### The minimum direct gaps of crystals that contain selenium

With PBEsol0 in PySCF, the minimum direct gaps were calculated for 6 crystals that contain selenium, and the table collects the results. The crystal structures had been relaxed beforehand with rev-vdW-DF2. Only the mean atomic mass is taken directly from the formula.

| crystal | minimum direct gap (eV) | mean atomic mass (u) |
|---|---|---|
| MoSe2 (P6_3/mmc) | 2.7 | 84.6 |
| Ge2Sn2Te2SeS (Pm) | 1.2 | 93.6 |
| Ge2Sn2Se3S (Pm) | 1.9 | 81.5 |
| WSe2 (P6_3/mmc) | 2.9 | 113.9 |
| Ge3SnSe2S2 (Pm) | 2.2 | 69.8 |
| Ge4Te2SeS (Pm) | 1.5 | 82.1 |

No crystal in the table exceeds the minimum direct gap of WSe2 (2.9 eV), and none falls below that of Ge2Sn2Te2SeS (1.2 eV). The values of mean atomic mass and minimum direct gap in the table appear unrelated.

Such calculations leave open whether each crystal here can actually be made, and a few are known only on paper.